We calculated the shear modulus, volume per atom and density of 12 crystals of two elements with PBEsol, running VASP 6.6.1, and the values are set out in the table below.

| crystal | structure | shear modulus (GPa) | volume per atom (Å³) | density (g/cm³) |
|---|---|---|---|---|
| KNa3 | Fm-3m | 2 | 43.262 | 1.037 |
| HfCd | P4/nmm | 37 | 20.602 | 11.724 |
| InAg | C2/m | 11 | 20.205 | 9.151 |
| Li2S3 | Cmc2_1 | 14 | 18.055 | 2.025 |
| Ta3Si | Pm-3n | 84 | 16.332 | 14.512 |
| Ti3Al | P6_3/mmc | 60 | 16.086 | 4.402 |
| AuPd | CsCl type | 38 | 15.784 | 15.959 |
| AgMo3 | Cu3Au type | 97 | 15.386 | 10.677 |
| ZrIr3 | Cu3Au type | 167 | 15.236 | 18.198 |
| Si3C | P-3m1 | 64 | 14.478 | 2.760 |
| TiN | WC type | 168 | 9.556 | 5.376 |
| MoB3 | R-3m | 231 | 9.050 | 5.889 |

Crystals with a larger volume per atom tended to have a lower shear modulus. One exception was Ta3Si: its volume per atom was larger than that of AuPd (16.332 Å³ against 15.784 Å³), yet its shear modulus, 84 GPa, was higher than the 38 GPa of AuPd. A further exception was AgMo3. Its volume per atom (15.386 Å³) was larger than that of Si3C (14.478 Å³), yet its shear modulus (97 GPa) was higher than the 64 GPa found for Si3C. The highest shear modulus in the table was that of MoB3, 231 GPa, and the lowest was that of KNa3, 2 GPa.